Maximum atomic spin moment and degree of spin polarisation near the Fermi level of crystals that contain manganese

What follows is a table of maximum atomic spin moment and degree of spin polarisation near the Fermi level for 17 crystals that contain manganese, computed with PBEsol in Quantum ESPRESSO. For the structures themselves, a prior relaxation with PBE was used. Mean atomic mass in the table comes from the formula, not from the calculations.

\begin{tabular}{lrrr}
\hline
crystal & mean atomic mass (u) & max. spin moment of an atom (μB) & degree of spin polarisation (\%) \\
\hline
MnAu4 (I4/m) & 169 & 4.045 & 8 \\
MnO (rock salt) & 35 & 4.024 & 43 \\
MnSnSe3 (R3) & 82 & 3.890 & 13 \\
MnNi2Sn (Heusler) & 73 & 3.553 & 26 \\
MnInNi2 (Heusler) & 72 & 3.549 & 35 \\
MnFeNi3Pd3 (P-4m2) & 76 & 3.539 & 54 \\
MnFeNiPd (Pmmm) & 69 & 3.429 & 57 \\
MnBC (P-6m2) & 26 & 3.287 & 41 \\
NbMnO4 (I-4m2) & 35 & 3.278 & 82 \\
Mn2Co3Ni3 (P4mm) & 58 & 2.829 & 2 \\
MnFeCo6 (P4/mmm) & 58 & 2.606 & 30 \\
Sr2VMnO6 (P4/mmm) & 38 & 2.595 & 23 \\
MnFe2Co (C2/m) & 56 & 2.539 & 41 \\
Ca2VMnO6 (P4/mmm) & 28 & 2.440 & 27 \\
Mn2Al2GaGe (P4mm) & 51 & 2.031 & 6 \\
LaMn2Si2 (I4/mmm) & 61 & 1.859 & 15 \\
Mn3Ga (Pm-3n) & 59 & 0.352 & 31 \\
\hline
\end{tabular}

In this table, degree of spin polarisation near the Fermi level and mean atomic mass don't appear to be related in any clear way. Splitting the table, the 4 crystals that contain iron average 46 % in degree of spin polarisation near the Fermi level, and the others 27 %.